Table below has 13 crystals of space group C2 that contain selenium. Columns: bulk modulus, Young's modulus and transverse speed of sound. All values calculated with PET-OMat-S in UPET 0.3.1.

| crystal | bulk modulus (GPa) | Young's modulus (GPa) | transverse speed of sound (km/s) |
|---|---|---|---|
| ZnHg2Se3 | 13.94 | 21.20 | 1.09 |
| AlIn3Ag4Se8 | 45.48 | 39.44 | 1.65 |
| Mg2Cd2TeSe3 | 42.04 | 40.57 | 1.85 |
| Cd2CuAg3Sn2Se8 | 45.61 | 40.92 | 1.66 |
| Al3InAg4Se8 | 49.47 | 42.49 | 1.77 |
| ZnCuAgSnSe4 | 50.41 | 49.73 | 1.85 |
| Zn4Hg2Te4SeS | 43.09 | 50.34 | 1.78 |
| InCuSeS | 54.35 | 53.25 | 1.98 |
| InTlCu2Se2S2 | 53.55 | 54.59 | 1.89 |
| In2Cu2Se3S | 55.80 | 57.52 | 2.02 |
| Ga2Cu2Se3S | 63.34 | 75.98 | 2.39 |
| Ga2Cu2SeS3 | 70.79 | 86.70 | 2.70 |
| Cu2B2SeS3 | 106.55 | 147.10 | 3.58 |

Young's modulus and transverse speed of sound tend to rise together here. There are exceptions. Not all pairs follow. For Al3InAg4Se8, Young's modulus is 42.49 GPa and transverse speed of sound is 1.77 km/s. For Mg2Cd2TeSe3, Young's modulus is 40.57 GPa and transverse speed of sound is 1.85 km/s. So the higher Young's modulus comes with the lower transverse speed of sound here. Transverse speed of sound runs from 1.09 km/s for ZnHg2Se3 up to 3.58 km/s for Cu2B2SeS3. The 7 crystals that contain sulfur average 2.33 km/s in transverse speed of sound. The others average 1.65 km/s.